Below are the band gaps of 6 crystals of space group R-3c that contain oxygen. The values come from BLYP calculations done in Quantum ESPRESSO, not from measurement. The geometries used here come from an earlier relaxation with PBEsol. Keep in mind that the mean atomic mass comes from the formula alone, not from the calculations.

| crystal | mean atomic mass (u) | band gap (eV) |
|---|---|---|
| In2O3 | 55.5 | 1.261 |
| LaScO3 | 46.4 | 4.154 |
| TaAgO3 | 67.4 | 1.896 |
| ZnWO3 | 59.4 | 0.000 |
| Ga2O3 | 37.5 | 2.826 |
| LaAlO3 | 42.8 | 4.215 |

The largest band gap belongs to LaAlO3, at 4.215 eV. The smallest belongs to ZnWO3, at 0.000 eV. In most cases, the crystal with the higher mean atomic mass has the smaller band gap. Compare LaScO3 and Ga2O3: LaScO3 has a higher mean atomic mass, 46.4 u against 37.5 u, and still its band gap of 4.154 eV is larger than the 2.826 eV of Ga2O3.